**Crystals that contain selenium and their calculated bulk modulus, elastic constant C44 and mean nearest-neighbour distance**

In a series of SevenNet 0.13.0 calculations with SevenNet-l3i5+D3(BJ), the bulk modulus, elastic constant C44 and mean nearest-neighbour distance were determined for 6 crystals that contain selenium, and the table summarizes the outcome. The column giving the mean atomic mass is determined by the formula of each crystal rather than by the calculations.

| crystal | bulk modulus (GPa) | C44 (GPa) | mean atomic mass (u) | mean nearest-neighbour distance (Å) |
|---|---|---|---|---|
| GaInSe2 (P-6m2) | 31 | 6.66 | 86 | 2.557 |
| GaInSe2 (P6_3mc) | 31 | 6.88 | 86 | 2.561 |
| WTeSe (P-6m2) | 49 | 8.66 | 130 | 2.633 |
| CdSe (zinc blende) | 49 | 18.08 | 96 | 2.653 |
| Bi8Se9 (R-3m) | 38 | 21.00 | 140 | 2.926 |
| K2Se (antifluorite) | 18 | 6.42 | 52 | 3.291 |

The mean atomic mass and the bulk modulus broadly rise together: crystals whose mean atomic mass is higher usually also have a higher bulk modulus. One pair that departs from this trend is Bi8Se9 and CdSe. Although the mean atomic mass of Bi8Se9 is higher (140 u compared with 96 u), its bulk modulus of 38 GPa is lower than the 49 GPa found for CdSe.